# Calculated densities of states near the Fermi level of crystals of space group Imm2

We calculated the densities of states near the Fermi level for 14 crystals of space group Imm2 and collected the results in the table below. The method was PBEsol, and the program was ABINIT 10.8.3. Note for beginners: the mean atomic mass was obtained from the chemical formula alone, not from the calculations.

```
crystal     DOS within 0.2 eV of the Fermi level (states/eV per atom)  mean atomic mass (u)
Ga2InSbN2                                                        0.18                  67.3
Ga3Bi2As                                                         0.07                 117.0
Cu2GeO3                                                          0.14                  41.3
Al3Ga2AsN4                                                       0.13                  35.1
Cu2GeTe3                                                         0.18                  97.1
TaNb3N4                                                          0.20                  64.5
Si5C                                                             0.08                  25.4
ZrHfNbN3                                                         0.32                  67.4
Cd2MoC2                                                          0.27                  69.0
GeSn                                                             0.11                  95.7
Cu2GeSe3                                                         0.15                  72.8
Cu2GeS3                                                          0.10                  49.3
Si7C3                                                            0.19                  23.3
TiNbMo2                                                          0.84                  83.2
```

We also compared the mean atomic mass with the density of states near the Fermi level, but in this table the two showed no clear relation. The highest density of states near the Fermi level in the table belonged to TiNbMo2, with 0.84 states/eV per atom, and the lowest to Ga3Bi2As, with 0.07 states/eV per atom.